### Density and volume per atom in elemental crystals

We calculated the density and volume per atom of 7 elemental crystals. The method was BLYP+D4. The program was VASP 6.6.1. The results are collected in the table below.

```json
[
  {"crystal": "Sr (I4_1/amd)", "density (g/cm³)": 2.8, "volume per atom (Å³)": 52.1},
  {"crystal": "Br (Cmce)", "density (g/cm³)": 4.3, "volume per atom (Å³)": 30.8},
  {"crystal": "Ge (P6_3/mmc)", "density (g/cm³)": 5.1, "volume per atom (Å³)": 23.7},
  {"crystal": "Ge (Fmmm)", "density (g/cm³)": 5.8, "volume per atom (Å³)": 20.9},
  {"crystal": "In (hcp)", "density (g/cm³)": 6.8, "volume per atom (Å³)": 28.0},
  {"crystal": "Co (P-3m1)", "density (g/cm³)": 9.2, "volume per atom (Å³)": 10.7},
  {"crystal": "Re (P6_3/mmc)", "density (g/cm³)": 20.6, "volume per atom (Å³)": 15.0}
]
```

Now compare the density with the volume per atom. Crystals with a higher density mostly have a smaller volume per atom. This is a tendency, not a strict rule. Here is one exception. The density of In is 6.8 g/cm³, and that of Ge (P6_3/mmc) is 5.1 g/cm³. So In has the higher density. But the volume per atom of In is larger: 28.0 Å³, compared with 23.7 Å³ for Ge (P6_3/mmc).

Why is In denser than Ge (P6_3/mmc)? Its atoms take up more room, so that is not the answer. The answer is mass. The atoms of In weigh 114.8 u on average, and those of Ge (P6_3/mmc) weigh 72.6 u. Density is mean atomic mass over volume per atom, and here the mass wins. Let us start with the volume per atom. Sr has the largest volume per atom in the table, at 52.1 Å³. Co has the smallest, at 10.7 Å³.